The table lists the density of states near the Fermi level, change in volume per atom and distance to the site's neighbours of 13 point defects in crystals that contain zirconium, calculated with r2SCAN in VASP.

| crystal | crystal structure | defect | DOS within 0.4 eV of the Fermi level (states/eV per atom) | change in volume (%) | mean distance to neighbours (Å) |
|---|---|---|---|---|---|
| ZrTiCN | P4mm | 25% V | 0.32 | -4.18 | 2.246 |
| ZrSi | Pnma | 25% Nb, −0.75% biaxial strain in the (010) plane | 0.37 | -1.89 | 2.738 |
| Ba2ZrTaO6 | P4/mmm | Na-doped, cell of 30 atoms | 0.16 | -1.33 | 2.942 |
| Zr3HfCN3 | Pmmm | Ti-doped, cell of 32 atoms | 0.30 | -0.81 | 2.267 |
| ZrAl2 | P6_3/mmc | Si-doped, cell of 36 atoms | 0.33 | -0.69 | 2.644 |
| Zr5Pb3 | P6_3/mcm | 10% Hf | 0.65 | -0.44 | 3.004 |
| ZrN | NiAs type | 5.56% Hf | 0.26 | -0.30 | 2.267 |
| ZrHfNbN3 | Imm2 | 20% Ta | 0.32 | -0.05 | 2.227 |
| ZrNbCN | P3m1 | 25% O | 0.30 | 0.23 | 2.331 |
| ZrNbN2 | Pmma | 25% O | 0.30 | 0.47 | 2.294 |
| ZrTiN | Pmn2_1 | C-doped, cell of 24 atoms | 0.51 | 0.73 | 2.211 |
| ZrHfN2 | C2/m | 12.5% C | 0.28 | 1.07 | 2.261 |
| Zr2HfCN2 | P3m1 | 25% S | 0.33 | 7.81 | 2.668 |

The highest density of states near the Fermi level belongs to Zr5Pb3 with 10% Hf (0.65 states/eV per atom), the lowest density of states near the Fermi level to Na-doped Ba2ZrTaO6 (0.16 states/eV per atom). No clear connection between the distance to the site's neighbours and the density of states near the Fermi level can be seen here.